GPAW 26.7.0 calculations at the r2SCAN level gave the Fermi velocity and density of states near the Fermi level of 10 crystals that contain niobium shown in the table. Before the calculations, the structures were relaxed using PBEsol. Values of the mean atomic mass follow from the composition and were not obtained from the calculations.

| crystal | mean Fermi velocity (×10⁵ m/s) | DOS within 0.2 eV of the Fermi level (states/eV per atom) | mean atomic mass (u) |
|---|---|---|---|
| NbRu (Cmmm) | 4.72 | 1.1 | 97 |
| NbRu (P4/mmm) | 4.91 | 1.1 | 97 |
| Nb2C (P-3m1) | 3.20 | 0.3 | 66 |
| TaNbP2 (Pmm2) | 3.77 | 0.2 | 84 |
| Nb2B (CdI2 type) | 4.21 | 0.6 | 66 |
| NbP (WC type) | 3.46 | 0.2 | 62 |
| Nb2Si (CdI2 type) | 6.09 | 0.5 | 71 |
| TiNb (Cmmm) | 3.80 | 1.5 | 70 |
| NbRh3 (Cu3Au type) | 5.59 | 0.5 | 100 |
| NbCrN2 (Pmm2) | 2.74 | 0.5 | 43 |

There is a tendency for the Fermi velocity to be higher in crystals whose mean atomic mass is higher. The trend is broken by NbRu (Cmmm) and Nb2Si. With 97 u, NbRu (Cmmm) has a higher mean atomic mass than Nb2Si with 71 u, but the Fermi velocity of NbRu (Cmmm) (4.72 ×10⁵ m/s) is lower than that of Nb2Si (6.09 ×10⁵ m/s). The Fermi velocity is highest for Nb2Si (6.09 ×10⁵ m/s) and lowest for NbCrN2 (2.74 ×10⁵ m/s).